What follows are the calculated density of states near the Fermi level, degree of spin polarisation near the Fermi level and maximum atomic spin moment of 6 crystals that contain nickel. The method was PBEsol, and the program was FLEUR. The mean atomic mass needs no simulation. Each formula determines it.

| crystal | structure | mean atomic mass (u) | DOS within 0.2 eV of the Fermi level (states/eV per atom) | degree of spin polarisation (%) | max. spin moment of an atom (μB) |
|---|---|---|---|---|---|
| Fe2Ni3Pt3 | Pmmm | 109.1 | 0.843 | 57.63 | 3.05 |
| NiPd3 | C2/c | 94.5 | 1.621 | 59.97 | 0.95 |
| MnFeNi3Pd3 | P-4m2 | 75.8 | 0.717 | 39.44 | 3.39 |
| Fe2NiPd | P3m1 | 69.2 | 0.965 | 61.11 | 2.68 |
| CoNi2Cu2 | R3m | 60.7 | 0.957 | 52.51 | 1.64 |
| MnGaNi2 | Heusler | 60.5 | 0.678 | 31.34 | 3.21 |

- Look down the table, and a pattern appears. A higher density of states near the Fermi level generally goes with a smaller maximum atomic spin moment.
- The tendency does not hold for MnFeNi3Pd3 and MnGaNi2. Of the two, MnFeNi3Pd3 has the higher density of states near the Fermi level, at 0.717 states/eV per atom compared with 0.678 states/eV per atom. But its maximum atomic spin moment of 3.39 μB is larger than the 3.21 μB of MnGaNi2.
- By density of states near the Fermi level, Fe2NiPd and CoNi2Cu2 are close to twins, at 0.965 states/eV per atom and 0.957 states/eV per atom. By maximum atomic spin moment, they are clearly apart, at 2.68 μB and 1.64 μB.